Results for crystals of three elements: elastic constant C44, elastic constant C33 and Young's modulus

The table lists the elastic constant C44, elastic constant C33 and Young's modulus of 8 crystals of three elements, calculated with MACE-MPA-0 in MACE.

```
crystal   structure  C44 (GPa)  C33 (GPa)  Young's modulus (GPa)
NbWMo2       P4/mmm       89.4     539.34                    314
Zr6NbN7        R-3m      146.1     385.08                    307
Fe4Ni4Ir     I4/mmm      112.0     241.12                    199
TiTaCo2      P4/mmm       48.0     193.43                     53
Cu9Pt2Rh     P4/mmm       90.3     187.91                    150
DyGaO3          R3c       59.9     132.39                    162
AlInSe3        R-3c       14.4      63.40                     33
SrCu3O4      P4/mmm       12.0      56.66                     88
```

The highest Young's modulus in the table belongs to NbWMo2, the lowest Young's modulus to AlInSe3. As a tendency, the Young's modulus is higher in those crystals whose elastic constant C33 is higher. TiTaCo2 and DyGaO3 go against this tendency: TiTaCo2 has the higher elastic constant C33 of the two (193.43 GPa against 132.39 GPa), yet its Young's modulus, 53 GPa, is lower than that of DyGaO3, 162 GPa.